Calculated mean nearest-neighbour distance, formation energy and density for crystals that contain tantalum

The mean nearest-neighbour distance, formation energy and density of 9 crystals that contain tantalum were calculated with MACE-MPA-0, using MACE, and are given in the table. The mean atomic mass is fixed by the formula and is not a result of the runs.

```
crystal            mean nearest-neighbour distance (Å)  formation energy (eV/atom)  density (g/cm³)  mean atomic mass (u)
TaCu3Se2S2 (Cmm2)                                 2.37                      -0.581              5.5                    74
TaAs (rock salt)                                  2.62                       0.044             11.9                   128
Ta2RuN3 (P-6)                                     2.03                      -0.465             12.8                    84
TaSi2 (P6_222)                                    2.59                      -0.486              9.1                    79
TaGaAs (C2)                                       2.64                      -0.230             11.3                   109
TiTaSi4 (C2/m)                                    2.49                      -0.472              6.5                    57
TaPt (CsCl type)                                  2.81                      -0.323             18.3                   188
TaWMo (Amm2)                                      2.76                      -0.117             15.4                   154
Ca2TaBiO6 (I4/m)                                  2.13                      -2.602              6.5                    57
```

The largest mean nearest-neighbour distance belongs to TaPt (2.81 Å), the smallest mean nearest-neighbour distance to Ta2RuN3 (2.03 Å). Crystals with a higher mean atomic mass mostly have a larger mean nearest-neighbour distance, with some exceptions. One exception: the mean atomic mass of Ta2RuN3 is higher than that of TiTaSi4, 84 u against 57 u, yet its mean nearest-neighbour distance, 2.03 Å, is smaller than 2.49 Å.